Calculated minimum direct gaps for 14 crystals that contain nitrogen are given in the table. The calculations used LDA as implemented in SIESTA. Before these calculations, the structures were relaxed with a different method, PBEsol. The mean atomic mass follows from the formula alone and was not calculated.

```
crystal	minimum direct gap (eV)	mean atomic mass (u)
AlInB2N4 (P3m1)	0.1	27.43
Sc3Zr2N3O4 (Immm)	0.2	35.28
GaInN2 (R-3m)	0.4	53.14
ScAl2GaN4 (P4mm)	0.6	28.08
Y3AlN4 (R-3m)	1.0	43.72
Y3GaN4 (P3m1)	1.2	49.06
YSc2Al2N5 (R-3m)	1.3	30.28
Al2GaInN4 (P3m1)	1.4	36.82
TaNO (C2/m)	2.3	70.32
Ga3AlN4 (Cm)	2.6	36.52
ScGaN2 (R-3m)	2.8	35.67
MgGeN2 (Pna2_1)	2.8	31.24
HfSiN2O (Cc)	3.7	50.12
Si3N4 (P31c)	4.5	20.04
```

The mean atomic mass and the minimum direct gap vary largely independently of each other in these data. It should be kept in mind that such calculations do not show whether every one of these crystals can be made. Some are known only as hypothetical structures.